### Crystals of space group P3m1: band gaps

Calculated with SCAN in VASP, the band gaps of 6 crystals of space group P3m1 are summarized in the following table. Prior to these calculations, all structures were relaxed with PBEsol. The mean atomic mass is not a calculated quantity but follows directly from the chemical formula.

\begin{tabular}{lrr}
\hline
crystal & band gap (eV) & mean atomic mass (u) \\
\hline
TiSi5C6 & 1.272 & 22 \\
ZnSiN2 & 1.056 & 30 \\
Si5Ge7 & 0.264 & 54 \\
Hf3Al2W3C4 & 0.000 & 99 \\
ZnInNiBi & 0.000 & 112 \\
RuWN2 & 0.000 & 78 \\
\hline
\end{tabular}

A larger band gap mostly goes together with a lower mean atomic mass.